Density, mean nearest-neighbour distance and formation energy of crystals that contain silicon

The table below lists density, mean nearest-neighbour distance and formation energy for 6 crystals that contain silicon, calculated with PBE+D4 in VASP. Note on the mass column: it is determined by the formula and involves no calculation.

```
crystal     structure  density (g/cm³)  mean nearest-neighbour distance (Å)  mean atomic mass (u)  formation energy (eV/atom)
CaIn2Si2         P4mm            3.979                               2.7794                    65                      0.0736
SiC           WC type            3.749                               2.0751                    20                      0.9445
SiC       zinc blende            3.233                               1.8842                    20                     -0.3281
SiC               R3m            3.234                               1.8825                    20                     -0.3285
SiC            P6_3mc            3.234                               1.8821                    20                     -0.3285
ZnSiN2          P-6m2            4.391                               1.8106                    30                      0.2973
```

The highest density in the table belongs to ZnSiN2 (4.391 g/cm³), the lowest to SiC (zinc blende) (3.233 g/cm³). As a rule, density and mean atomic mass go up together here: a higher density mostly comes with a higher mean atomic mass. Compare ZnSiN2 with CaIn2Si2: density 4.391 g/cm³ against 3.979 g/cm³, so ZnSiN2 has the higher density. Its mean atomic mass, 30 u, is still lower than the 65 u of CaIn2Si2. Why is CaIn2Si2 less dense than ZnSiN2 with heavier atoms? The volume per atom is 27.20 Å³ for CaIn2Si2 and 11.49 Å³ for ZnSiN2, and density is mean atomic mass over that volume. The volume term wins.